# Crystals of two elements: calculated band gaps

The band gaps given here for 12 crystals of two elements were obtained by calculation, with r2SCAN50 as the method and the unnamed code as the code. While the other values are calculated, the mean atomic mass is simply obtained from the chemical formula.

\begin{tabular}{lrr}
\hline
crystal & band gap (eV) & mean atomic mass (u) \\
\hline
ZnS (zinc blende) & 6.07 & 49 \\
NaCl (rock salt) & 9.57 & 29 \\
MgI2 (CdI2 type) & 7.06 & 93 \\
ZnSe (zinc blende) & 5.07 & 72 \\
InAs (zinc blende) & 2.68 & 95 \\
TlCl (CsCl type) & 5.12 & 120 \\
GaAs (zinc blende) & 4.04 & 72 \\
GaSb (zinc blende) & 3.15 & 96 \\
CrBr2 (C2/m) & 7.42 & 71 \\
PbS (rock salt) & 2.66 & 120 \\
CaS (rock salt) & 5.99 & 36 \\
KBr (rock salt) & 8.25 & 60 \\
\hline
\end{tabular}

In general, a higher mean atomic mass goes along with a smaller band gap in these crystals, with some exceptions. The tendency does not hold for CrBr2 and CaS. Here the crystal with the higher mean atomic mass is CrBr2 (71 u against 36 u), but the band gap of CrBr2 (7.42 eV) is larger than that of CaS (5.99 eV).

Another case that does not follow the tendency involves TlCl and InAs. The mean atomic mass of TlCl is higher (120 u against 95 u), but its band gap of 5.12 eV is larger than that of InAs, which is 2.68 eV. Of the crystals in the table, NaCl has the largest band gap, at 9.57 eV, and PbS the smallest band gap, at 2.66 eV.